For 15 crystals that contain cadmium I computed the band gap and elastic constant C13 using r2SCAN as implemented in the unnamed code. The values are collected below.

| crystal | band gap (eV) | C13 (GPa) |
|---|---|---|
| CdSnAs2 (I-42d) | 0.0 | 44 |
| Mn3CdGe2 (P6/mmm) | 0.0 | 49 |
| CdWN2 (P6_3/mmc) | 0.0 | 107 |
| CdHg2Se3 (P3m1) | 0.0 | 36 |
| CdHg2Te3 (P3m1) | 0.0 | 27 |
| Cd2HgSe2S (P3m1) | 0.2 | 39 |
| CdHg2S3 (P3m1) | 0.2 | 43 |
| Zn5CdS3O3 (P3m1) | 0.3 | 67 |
| YCd4SbO4 (P4/mmm) | 0.3 | 56 |
| Cd2SeO (P-4m2) | 0.4 | 62 |
| Zn2CdO3 (P6_3mc) | 0.5 | 104 |
| Cd5HgSe3S3 (P3m1) | 0.6 | 40 |
| Cd3HgTe3S (R3m) | 0.7 | 25 |
| ZnCd5Se3S3 (P3m1) | 1.1 | 40 |
| MgCdTe2 (P-4m2) | 2.0 | 33 |

CdWN2 has the highest elastic constant C13 in the table, 107 GPa, and Cd3HgTe3S the lowest, 25 GPa. There is no clear tendency linking the elastic constant C13 to the band gap among these crystals. The 3 crystals that contain tellurium have a mean elastic constant C13 of 28 GPa, the others one of 57 GPa. The elastic constant C13 drops steadily along CdHg2S3 43 GPa, CdHg2Se3 36 GPa, CdHg2Te3 27 GPa.